# Calculated formation energy and volume per atom of crystals that contain carbon

The table lists 10 crystals that contain carbon with their formation energy and volume per atom. All values come from PBE calculations run in VASP 6.6.1. Volumes from PBE are usually slightly too large. So the densities are slightly too low.

```
crystal	structure	formation energy (eV/atom)	volume per atom (Å³)
CoW2C2	P4/mbm	0.54	10.2
TiTaNbC3	I4mm	-0.76	10.9
MgAl2C2	P-3m1	-0.12	11.6
NaLi3C4	Pmm2	0.03	13.5
Ti4P2C	P-62m	-1.10	13.7
Si3Ge2C3	P3m1	0.22	14.1
NdCr2SiC	Cmcm	-0.30	14.8
Zr3PC	R3c	-0.83	17.9
Sm4V4Pd8C	P4/mmm	-0.20	18.1
K2Si3C	R32	0.45	28.4
```

K2Si3C has the largest volume per atom here, 28.4 Å³. CoW2C2 has the smallest, 10.2 Å³. Put the formation energy next to the volume per atom. No clear pattern shows up in this set. 3 of the crystals contain silicon. Their average volume per atom comes to 19.1 Å³. The other crystals average 13.7 Å³.